**Calculated degree of spin polarisation near the Fermi level and net spin moment per atom of crystals of three elements**

Calculated with BLYP in Quantum ESPRESSO 7.5, the degree of spin polarisation near the Fermi level and net spin moment per atom of 13 crystals of three elements are summarized in the following table. Prior to these calculations, all structures were relaxed with PBEsol.

\begin{tabular}{lrrr}
\hline
crystal & structure & degree of spin polarisation (\%) & net moment per atom (μB) \\
\hline
GaCo3Ge2 & P6/mmm & 30.5 & 0.1 \\
Al2CoNi & P4/mmm & 5.2 & 0.1 \\
Nb2VN3 & I4/mmm & 14.9 & 0.1 \\
Fe2MoB4 & Immm & 63.2 & 0.2 \\
Fe3PtB4 & Pm & 59.7 & 0.3 \\
ScMnCo & Imma & 4.4 & 0.4 \\
Fe3CoB4 & Pm & 74.0 & 0.4 \\
LaMnSi & P4/nmm & 65.8 & 0.6 \\
MnGa2Ru & P4/mmm & 36.3 & 0.6 \\
FePbO3 & cubic perovskite & 19.7 & 0.7 \\
BaFeO3 & cubic perovskite & 21.2 & 0.7 \\
LaCrSi & P4/nmm & 30.6 & 0.8 \\
MnNi6Pt & P4/mmm & 46.3 & 0.9 \\
\hline
\end{tabular}

The degree of spin polarisation near the Fermi level ranges from 4.4 % for ScMnCo to 74.0 % for Fe3CoB4. Comparing the net spin moment per atom with the degree of spin polarisation near the Fermi level across the table reveals no clear trend.